**Computed maximum shift of a host atom and defect formation energy of oxygen vacancies**

For each of 10 oxygen vacancies, the maximum shift of a host atom and defect formation energy were calculated with PBEsol in VASP 6.6.1 and entered in the table below.

| crystal | crystal structure | defect | max. shift of a host atom (Å) | defect formation energy (eV) |
|---|---|---|---|---|
| Mg2GeO4 | Imma | O vacancy (site 4 of 4), cell of 27 atoms | 0.166 | 4.39 |
| Al2SiO5 | P-1 | O vacancy (site 5 of 10), cell of 31 atoms | 0.068 | 6.96 |
| BaSrZrTiO6 | F-43m | O vacancy, cell of 29 atoms | 0.112 | 6.04 |
| LiTaO3 | R3c | O vacancy, cell of 39 atoms | 0.113 | 6.60 |
| WO3 | P2_1/c | O vacancy (site 1 of 6), cell of 31 atoms | 0.430 | 4.25 |
| Sr2MnO4 | I4/mmm | O vacancy (next to 1 Mn), cell of 27 atoms | 0.158 | 4.07 |
| AlGaCu2O4 | P-3m1 | O vacancy (next to 3 Al and 1 Cu), cell of 31 atoms | 0.384 | 5.73 |
| CsO2 | I4/mmm | O vacancy, cell of 23 atoms | 0.632 | 0.52 |
| Ba2ZrSnO6 | P4/mmm | O vacancy (next to 2 Zr), cell of 29 atoms | 0.158 | 6.52 |
| ZnSiO3 | R32 | O vacancy (2-fold site), cell of 39 atoms | 0.282 | 6.04 |

The O vacancy in CsO2 shows the largest maximum shift of a host atom in the table (0.632 Å), the O vacancy in Al2SiO5 the smallest (0.068 Å). Sorting the table by defect formation energy shows the maximum shift of a host atom decreasing for the most part. A departure from this is found for the O vacancy in AlGaCu2O4 and the O vacancy in Sr2MnO4. Although the defect formation energy of the O vacancy in AlGaCu2O4 is higher (5.73 eV versus 4.07 eV), its maximum shift of a host atom is larger (0.384 Å versus 0.158 Å).

Defect energies are for neutral defects, with atoms exchanged with the pure elements.